We ran r2SCAN calculations in the unnamed code on 10 crystals of space group C2/m that contain oxygen, and what you see in the table are the resulting lattice parameter a, minimum direct gap and density. You get the mean atomic mass straight from the formula, so it isn't a calculated result.

| crystal | a (Å) | minimum direct gap (eV) | density (g/cm³) | mean atomic mass (u) |
|---|---|---|---|---|
| Ga2O3 | 12.2552 | 3.05 | 5.926 | 37.49 |
| In2O3 | 12.1243 | 1.62 | 6.987 | 55.53 |
| Al2O3 | 11.8077 | 5.86 | 3.616 | 20.39 |
| La2ScInO6 | 10.0389 | 4.88 | 6.463 | 53.36 |
| La2ScGaO6 | 9.7013 | 4.74 | 6.479 | 48.85 |
| La2ScAlO6 | 9.5783 | 4.56 | 6.136 | 44.58 |
| Y2ScAlO6 | 9.3351 | 4.84 | 5.092 | 34.57 |
| ScAlIn2O6 | 9.2741 | 2.21 | 5.986 | 39.76 |
| Lu2ScAlO6 | 9.2710 | 4.54 | 7.774 | 51.79 |
| ScAlGa2O6 | 9.0628 | 2.50 | 5.038 | 30.74 |

If you try to match lattice parameter a against mean atomic mass, nothing systematic comes out here. For Y2ScAlO6 and Lu2ScAlO6 the lattice parameter a hardly differs (9.3351 Å and 9.2710 Å), while the mean atomic mass clearly does (34.57 u and 51.79 u). If we go down the group in the series Al2O3 11.8077 Å, Ga2O3 12.2552 Å, In2O3 12.1243 Å, the lattice parameter a changes direction along the way. It is worth keeping in mind that some of these crystals exist only on paper. The calculations say nothing about whether each one can actually be made.